Density, mean nearest-neighbour distance and band gap in crystals that contain magnesium

Below are density, mean nearest-neighbour distance and band gap for 11 crystals that contain magnesium. The values come from HSE06 calculations run in VASP. No calculation went into the mean atomic mass. It is taken from the formula. Whether every one of these crystals can be made is not shown by such calculations. Some are known only on paper.

```
crystal        structure  density (g/cm³)  mean nearest-neighbour distance (Å)  mean atomic mass (u)  band gap (eV)
Mg2Si       antifluorite              2.0                                 2.74                  25.6           0.57
Mg4ZnSnO6          P-3m1              5.0                                 2.15                  31.4           0.85
MgGa2SiAs4           I-4              4.4                                 2.42                  61.4           1.31
SrMg2P2            P-3m1              2.9                                 2.70                  39.6           2.11
MgHgS2             I-42d              5.0                                 2.48                  72.3           2.29
Mg2ZnCdTe4            Cm              4.7                                 2.74                  92.1           2.29
MgVO2               C2/m              4.6                                 2.09                  26.8           2.85
Ca7MgC16            Fmmm              2.1                                 1.65                  20.7           3.24
Mg3ZnS4            P-43m              2.5                                 2.40                  33.3           4.09
MgSc2O4              R3m              3.5                                 2.02                  25.5           4.60
MgGa2O4           spinel              5.2                                 1.98                  32.5           5.13
```

The table shows a tendency: a larger band gap goes mostly with a smaller mean nearest-neighbour distance. The tendency does not always hold. For Mg2ZnCdTe4, the band gap is larger than for Mg4ZnSnO6 (2.29 eV against 0.85 eV), and still its mean nearest-neighbour distance is larger (2.74 Å against 2.15 Å). 5.13 eV for MgGa2O4 is the largest band gap listed. The smallest is 0.57 eV, for Mg2Si.